Crystals of space group Cmmm, calculated shear modulus and formation energy

The following table contains calculated values of the shear modulus and formation energy for 8 crystals of space group Cmmm. The calculations were carried out in Quantum ESPRESSO 7.5 with PBEsol.

| crystal | shear modulus (GPa) | formation energy (eV/atom) |
|---|---|---|
| SiGeSn2O8 | 116.50 | -1.928 |
| ScAlIn2N4 | 116.92 | -0.657 |
| Al3Pd5 | 71.10 | -0.850 |
| HfGe2SnO8 | 109.67 | -2.123 |
| TaNbMo2 | 81.16 | -0.094 |
| Sc3AlN4 | 160.70 | -1.841 |
| Ta3VC4 | 228.54 | -0.617 |
| TaMo3 | 113.60 | -0.073 |

The lowest formation energy is obtained for HfGe2SnO8, with -2.123 eV/atom, and the highest for TaMo3, with -0.073 eV/atom. No clear relation between the formation energy and the shear modulus is seen in this table. Taken together, the 3 crystals that contain tantalum give a mean formation energy of -0.261 eV/atom, the remaining ones a mean of -1.480 eV/atom.